Calculated density, Young's modulus and elastic constant C12 of crystals that contain indium

Calculations with PET-OMat-S in UPET provided the density, Young's modulus and elastic constant C12 of 14 crystals that contain indium, which are presented in the following table. Unlike the other columns, the mean atomic mass is not a result of the calculations but is obtained from the formula of each crystal.

```
crystal        structure  mean atomic mass (u)  density (g/cm³)  Young's modulus (GPa)  C12 (GPa)
Al6InSb7             R3m                    81            4.311                   64.9      29.56
Cs2InAgBr6         Fm-3m                    97            4.561                   22.7      17.57
CuInS2             I-42d                    61            4.633                   65.8      54.34
Ga2InSbP2          I-4m2                    73            4.725                   83.5      20.06
In4As3P            I-42m                    89            5.149                   69.9      38.12
Ga2InAs3           I-4m2                    80            5.157                   78.6      22.17
GaInSb2              R3m                   107            5.333                   52.4      26.80
Li4In2CoPd           R3m                    53            5.630                   59.9      42.08
In4CuPd           P4/mmm                   105            7.843                   57.8      47.05
InAuSn2            P-3m1                   137            7.998                   18.9      33.43
InCo3PbS2           R-3m                    80            8.112                  119.2      46.64
NbInNi2           P4/mmm                    81            8.732                  112.6     127.38
AlInPt      half-Heusler                   112            9.268                   65.9      93.12
InNi3AuBi           P3m1                   116           12.027                   66.4     107.63
```

The elastic constant C12 ranges from 17.57 GPa for Cs2InAgBr6 to 127.38 GPa for NbInNi2. On the whole, a higher elastic constant C12 is accompanied by a higher density. One departure from the trend concerns CuInS2 and InAuSn2. With 54.34 GPa against 33.43 GPa, CuInS2 has the higher elastic constant C12, but its density (4.633 g/cm³) is lower than that of InAuSn2 (7.998 g/cm³). The tendency is also not borne out by Al6InSb7 and Ga2InSbP2. In this case the crystal with the higher elastic constant C12, Al6InSb7 at 29.56 GPa versus 20.06 GPa, has the lower density, 4.311 g/cm³ against 4.725 g/cm³.